### Computed density, volume per atom and formation energy of selected crystals that contain indium

This table collects calculated density, volume per atom and formation energy for 11 crystals that contain indium. The calculations were carried out in VASP 6.6.1 with PBE.

| crystal | structure | density (g/cm³) | volume per atom (Å³) | formation energy (eV/atom) |
|---|---|---|---|---|
| Ti3InN4 | Pm-3m | 6.19 | 10.54 | -0.9735 |
| GaInN2 | Pmn2_1 | 6.40 | 13.79 | -0.1387 |
| Sc3GaIn2N6 | R3 | 4.94 | 14.51 | -0.8562 |
| Al2InP2N | P3m1 | 3.57 | 18.97 | -0.2606 |
| In8Te3Se2S3 | P4mm | 6.36 | 25.37 | -0.1222 |
| LiLa2ZnIn2 | P-6m2 | 6.08 | 26.41 | -0.3861 |
| GaInSe2 | I222 | 5.32 | 26.73 | -0.4340 |
| KInPt | half-Heusler | 6.80 | 28.42 | -0.0171 |
| Rb2InAgCl6 | Fm-3m | 3.43 | 29.33 | -1.3781 |
| GaInSb2 | Pmc2_1 | 5.36 | 33.16 | -0.1203 |
| Ba2YInTe5 | Cmc2_1 | 5.52 | 37.33 | -1.3219 |

Of the crystals in the table, Ba2YInTe5 has the largest volume per atom (37.33 Å³) and Ti3InN4 has the smallest volume per atom (10.54 Å³). The density and the volume per atom do not appear to be related in any obvious way here. In g/cm³, the density is 1.6605 times the mean atomic mass in u divided by the volume per atom in Å³. Taking the 4 crystals that contain nitrogen on their own gives a mean volume per atom of 14.45 Å³, while the rest of the table averages 29.54 Å³.

Calculations of this kind do not show whether all of these crystals can actually be made, and some of them exist only on paper.